The table lists 13 crystals of space group Pmmm with their volume per atom and bulk modulus. All values were calculated with PBEsol in the unnamed code.

```
crystal       volume per atom (Å³)  bulk modulus (GPa)
MnZnNiRh                      12.5                 189
Ti6NbCu4Mo                    14.7                 144
BaSrTiNbO6                    12.7                 183
AlCuPd2                       13.5                 178
Sn4Se3S                       25.7                  57
Ti3MoN4                        9.4                 318
NiCuPdSn                      14.0                 169
Ni5Cu4Pd3Sn4                  13.7                 168
Al4NiPtIrRu                   13.1                 212
VWB4                           8.2                 322
Al4NiIr2Ru                    12.9                 221
Sn3Sb                         28.1                  57
ZrTa3C4                       11.3                 316
```

The largest volume per atom belongs to Sn3Sb, at 28.1 Å³. The smallest belongs to VWB4, at 8.2 Å³. As a tendency, the volume per atom is smaller in crystals whose bulk modulus is higher. Al4NiPtIrRu and BaSrTiNbO6 break the tendency. With 212 GPa, Al4NiPtIrRu has a higher bulk modulus than BaSrTiNbO6, which has 183 GPa. Yet the volume per atom of Al4NiPtIrRu, 13.1 Å³, is larger than that of BaSrTiNbO6, 12.7 Å³. Al4NiIr2Ru and MnZnNiRh form one more exception. The bulk modulus is higher for Al4NiIr2Ru (221 GPa) than for MnZnNiRh (189 GPa). The volume per atom, however, is larger for Al4NiIr2Ru. It is 12.9 Å³, compared with 12.5 Å³ for MnZnNiRh. Of the crystals in the table, 4 contain tin. They average 20.4 Å³ in volume per atom. The remaining crystals average 12.0 Å³.